Listed here are 12 crystals of four elements with their minimum optical phonon frequency and density. These are calculated values, obtained with PBEsol in the unnamed code, not measurements. The mean atomic mass is not a result of the calculations. It follows directly from the chemical formula.

```
crystal       structure  mean atomic mass (u)  min. optical phonon at Γ (cm⁻¹)  density (g/cm³)
Pb3TeSeS           P3m1                 143.4                            42.65            8.204
CuPtIrRu           P4mm                 138.0                            99.78           16.972
Zn2Hg3Pb3Se8       Cmm2                 124.1                           -25.54            6.789
Sn3TeSeS           P3m1                  99.1                            25.05            6.137
SrNiTeO            Cmcm                  72.5                            21.87            5.826
Zn3CdSe2S2         P3m1                  66.3                            37.11            4.984
Ga3CuP2Se2        P-4m2                  61.6                            56.82            4.923
LaIn2SbO6           R32                  58.6                          -162.98            7.092
K2Na2I2O         I4/mmm                  56.3                            15.51            3.090
Cu3PSe2S2            C2                  55.5                            60.78            5.032
LaLuAl2O6         I-42m                  46.4                          -151.02            7.459
Na2LiCuS2         P-6m2                  30.1                            88.05            2.868
```

Sorting the table by the minimum optical phonon frequency leaves the density without any clear pattern. The minimum optical phonon frequency ranges from -162.98 cm⁻¹ for LaIn2SbO6 to 99.78 cm⁻¹ for CuPtIrRu. The frequencies in this table follow the common convention that imaginary values are printed with a minus sign. Whenever one appears, the structure it belongs to is not stable in this form.